### Mean nearest-neighbour distance and density of crystals of space group R3m: calculated values

In the table, calculated values of the mean nearest-neighbour distance and density are given for 17 crystals of space group R3m. The calculations were performed with Quantum ESPRESSO at the WC level. The mean atomic mass is not a result of the calculations but follows directly from the chemical formula.

```
crystal   mean nearest-neighbour distance (Å)  mean atomic mass (u)  density (g/cm³)
NaCNO                                  1.5151                 16.25            1.854
AgNO3                                  1.5329                 33.97            4.662
B2PN                                   1.6847                 16.65            3.169
B2SbN                                  1.7745                 39.35            5.511
AgAsO3                                 1.8267                 46.16            5.543
TiSiC2                                 1.9304                 24.99            3.566
TiCrC                                  1.9934                 37.29            5.579
MgSnN2                                 2.0505                 42.76            5.025
SrTiO3                                 2.0695                 36.70            5.141
TiMoC                                  2.0930                 51.94            6.907
NaAgBrF                                2.5320                 57.44            4.991
AlInSbAs                               2.5519                 84.62            4.921
AlInBiAs                               2.5741                106.43            5.908
BaSrNCl                                2.7652                 68.60            4.633
NaAgBrCl                               2.7949                 61.55            4.467
GeTe                                   2.8296                100.11            6.338
BaSrIN                                 2.8749                 91.46            5.364
```

Crystals with a higher mean atomic mass tend to have a larger mean nearest-neighbour distance as well. AgAsO3 goes against this: its mean atomic mass is higher than that of SrTiO3 (46.16 u against 36.70 u), yet its mean nearest-neighbour distance is smaller (1.8267 Å against 2.0695 Å). The mean nearest-neighbour distance ranges from 1.5151 Å for NaCNO to 2.8749 Å for BaSrIN.